**Formation energy and band gap on the k-point mesh of crystals of space group Cmcm**

Below you'll find 11 crystals of space group Cmcm with their formation energy and band gap on the k-point mesh. These are calculated values. The method was PBE+U, run in VASP 6.6.1. Gaps under 0.1 eV are given as zero.

| crystal | formation energy (eV/atom) | gap on the k-point mesh (eV) |
|---|---|---|
| Rb3CoNiO4 | −1.390 | 1.99 |
| K3CoNiO4 | −1.439 | 1.98 |
| EuReC2 | 0.112 | 0.00 |
| Nd2GdAlCo3 | −0.222 | 0.00 |
| Eu2Ga9Ir3 | −0.556 | 0.00 |
| BaGdAuSe3 | −1.748 | 1.10 |
| PrEuAg5Si | −0.249 | 0.00 |
| CrIn2F5 | −2.480 | 2.35 |
| BaGdCuSe3 | −1.822 | 0.87 |
| Na3CoNiO4 | −1.447 | 1.88 |
| EuRuC2 | 0.054 | 0.00 |

Only one element changes along Na3CoNiO4 1.88 eV, K3CoNiO4 1.98 eV, Rb3CoNiO4 1.99 eV, going down a group. The band gap on the k-point mesh rises at each step. Formation energy and band gap on the k-point mesh mostly move in opposite directions. Where the formation energy is higher, the band gap on the k-point mesh is usually smaller. Rb3CoNiO4 and BaGdCuSe3 go against this. Rb3CoNiO4 has the higher formation energy, −1.390 eV/atom against −1.822 eV/atom. Yet its band gap on the k-point mesh is larger, 1.99 eV against 0.87 eV. Another exception is K3CoNiO4 compared with BaGdAuSe3. K3CoNiO4 has the higher formation energy, at −1.439 eV/atom against −1.748 eV/atom. Its band gap on the k-point mesh is nonetheless larger, at 1.98 eV against 1.10 eV for BaGdAuSe3. The mean band gap on the k-point mesh is 0.00 eV for the 4 crystals that contain europium. It is 1.45 eV for all others.